Calculations with PBEsol in Quantum ESPRESSO supply the minimum direct gap and shear modulus of the 11 crystals that contain magnesium shown below.

```
crystal     structure  minimum direct gap (eV)  shear modulus (GPa)
MgCdO2           Pmmn                     1.59                70.46
MgZn3O4         P-43m                     1.28                40.30
MgC2           I4/mmm                     3.30                35.26
MgTe        rock salt                     2.23                33.49
MgZn3TeS3        P3m1                     0.30                25.64
MgZnCd2O4        P3m1                     0.31                25.25
MgZn3Se4        I-42m                     1.53                23.67
MgZn2Se3         P3m1                     1.43                21.94
MgCd2Te2Se         Cm                     0.97                13.65
MgCdTe2         I-42d                     1.49                12.55
MgCl2        P6_3/mmc                     3.84                10.81
```

The values of shear modulus lie between 10.81 GPa, found for MgCl2, and 70.46 GPa, found for MgCdO2. Comparison of the minimum direct gap with the shear modulus reveals no consistent tendency in either direction. A mean shear modulus of 45.34 GPa is found for the 3 crystals that contain oxygen, and one of 22.13 GPa for all other crystals in the table.